Calculated minimum direct gaps of crystals of space group Pm that contain oxygen

For 9 crystals of space group Pm that contain oxygen, the minimum direct gaps were calculated with PBE, using SIESTA, and the results are collected in the table. The structures used here had been relaxed beforehand with a different method, PBEsol. The mean atomic mass is given for reference and is obtained from the formula alone.

| crystal | minimum direct gap (eV) | mean atomic mass (u) |
|---|---|---|
| Li2H2SO | 3.524 | 11 |
| Na2H2SO | 3.245 | 16 |
| K2H2SO | 3.266 | 21 |
| Sc3AlO6 | 2.630 | 26 |
| AlGa3O6 | 2.326 | 33 |
| Zr2SiGeO8 | 2.226 | 34 |
| ZrMoO5 | 1.078 | 38 |
| CaZrTiPbO6 | 2.952 | 48 |
| LaLuY2O6 | 4.094 | 59 |

The largest minimum direct gap in this set belongs to LaLuY2O6 (4.094 eV) and the smallest to ZrMoO5 (1.078 eV). Between the mean atomic mass and the minimum direct gap, no consistent trend can be seen here. A mean minimum direct gap of 2.085 eV is found for the 3 crystals that contain zirconium, compared with 3.181 eV for all others.